Point defects in crystals that contain silicon: change in volume per atom and distance to the site's neighbours

For 8 point defects in crystals that contain silicon, the change in volume per atom and distance to the site's neighbours were calculated with r2SCAN, using the unnamed code, and the results are collected in the following table.

```
crystal   crystal structure                      defect  change in volume (%)  mean distance to neighbours (Å)
HfNi2Si2             I4/mmm  Sn-doped, cell of 25 atoms                 3.418                           2.4567
Si13C3                   Pm                    3.85% Sb                 3.890                           2.4814
Si4Ge5Sn              I-4m2  Ga-doped, cell of 30 atoms                 0.458                           2.4412
Si3N4                P6_3/m                    16.7% Nb                 8.274                           1.9741
CoNi3Si4                 R3                      25% Al                 1.791                           2.5638
Si2Sn                    Cm  Ga-doped, cell of 36 atoms                -1.466                           2.4717
WSi2                 P6_222                    16.7% Sn                 8.017                           2.7230
AlCo2Si2              P-3m1  As-doped, cell of 45 atoms                 0.572                           2.5857
```

WSi2 with 16.7% Sn shows the largest distance to the site's neighbours in the table (2.7230 Å), while the smallest belongs to Si3N4 with 16.7% Nb (1.9741 Å). Sorting the crystals by change in volume per atom gives no recognizable order in the distance to the site's neighbours.